**Table of distance to the site's neighbours and change in volume per atom, point defects in crystals that contain copper**

Below are 9 point defects in crystals that contain copper with their distance to the site's neighbours and change in volume per atom. Each value was computed in GPAW at the r2SCAN level.

| crystal | crystal structure | defect | mean distance to neighbours (Å) | change in volume (%) |
|---|---|---|---|---|
| SrCuSb | P6_3/mmc | 25% Sc | 3.0072 | -7.0 |
| CaCu5 | P6/mmm | 16.7% Ta | 3.0275 | -2.3 |
| Ga2Cu | P4/mmm | 25% Si | 2.6374 | -1.1 |
| Al6CuPt2 | P-3m1 | 16.7% Ge | 2.7926 | 0.1 |
| Nb2AlCu | Pmmm | 25% Zn, +1% biaxial strain in the (001) plane | 2.8308 | 0.7 |
| CsCu4S3 | P4/mmm | 16.7% Cl | 2.7634 | 4.8 |
| Cu2ZnSnS4 | I-4 | 25% Cl | 2.6251 | 4.9 |
| CuInS2 | I-42d | 25% Cd | 2.5452 | 6.4 |
| CuS | P6_3/mmc | 16.7% Br | 2.7700 | 10.5 |

Top of the range in change in volume per atom: CuS with 16.7% Br, 10.5 %. Bottom: SrCuSb with 25% Sc, -7.0 %. A larger distance to the site's neighbours usually goes with a smaller change in volume per atom in this table. Not all pairs follow the trend. Nb2AlCu with 25% Zn has a larger distance to the site's neighbours than Ga2Cu with 25% Si (2.8308 Å vs. 2.6374 Å). Its change in volume per atom is larger, though: 0.7 % vs. -1.1 %. The 4 crystals that contain sulfur have a mean change in volume per atom of 6.7 %. The rest average -1.9 %.